Calculated density and volume per atom of crystals that contain tantalum

For 13 crystals that contain tantalum I have computed the density and volume per atom with LDA, using VASP. The results are collected in the table below. LDA usually gives volumes slightly smaller than measured, and so densities slightly too high.

| crystal | density (g/cm³) | volume per atom (Å³) |
|---|---|---|
| Li2TaVN4 (C2/m) | 6.8 | 9.21 |
| TaMoC2 (P4/mmm) | 12.0 | 10.45 |
| TaNbMo2O8 (Cmm2) | 7.4 | 11.10 |
| Na2TaNbO6 (R-3) | 6.0 | 11.51 |
| Hf2TaIrO8 (Cmm2) | 10.2 | 11.61 |
| CaTaNb2O6 (Amm2) | 6.9 | 12.11 |
| TaMoSiC (R3m) | 10.0 | 13.14 |
| Ta4Al11Pt (C222) | 8.2 | 15.30 |
| TaNbP2 (Pmm2) | 9.0 | 15.42 |
| Ta3Mo5 (Im-3m) | 13.4 | 15.85 |
| TiTaSi2 (R-3m) | 7.4 | 15.94 |
| TaMoSe2S2 (P3m1) | 7.3 | 18.94 |
| Ta4Se7O (P3m1) | 9.2 | 19.46 |

I have looked for a pattern linking volume per atom and density in these data and found none that is clear. The density of a crystal is its mean atomic mass divided by its volume per atom. With the mass in u and the volume in Å³, multiplying the quotient by 1.6605 gives the density in g/cm³. If I take only the 4 crystals that contain niobium, the mean density comes to 7.3 g/cm³. The remaining crystals give a mean of 9.4 g/cm³.